Calculated change in volume per atom and distance to the site's neighbours of point defects in crystals that contain carbon

This table holds the change in volume per atom and distance to the site's neighbours that I calculated for 10 point defects in crystals that contain carbon. The calculations were done with PET-OMat-S+D3(BJ) in UPET.

| crystal | crystal structure | defect | change in volume (%) | mean distance to neighbours (Å) |
|---|---|---|---|---|
| SiC | P6_3mc | 12.5% Sn | 6.42 | 2.08 |
| C | diamond | 1.85% N | -0.20 | 1.55 |
| Mg2C | antifluorite | Ge-doped, cell of 48 atoms | -0.57 | 2.18 |
| K2PtC2 | P-3m1 | 25% B | 3.96 | 1.40 |
| BaCO3 | C2/m | 25% B | 1.67 | 1.37 |
| LiC | Immm | B-doped, −1.5% biaxial strain in the (100) plane, cell of 32 atoms | 0.45 | 1.37 |
| In2CS | P3m1 | 5.56% Ti, +1% biaxial strain in the (0001) plane | -0.36 | 2.08 |
| NaAlH2CO5 | Imma | N-doped, cell of 40 atoms | 0.54 | 1.30 |
| Si4GeC5 | P3m1 | In-doped, cell of 40 atoms | 1.92 | 2.11 |
| Na2CO3 | C2/m | Al-doped, cell of 48 atoms | 4.23 | 1.68 |

In this table, knowing the change in volume per atom of a crystal tells me little about its distance to the site's neighbours.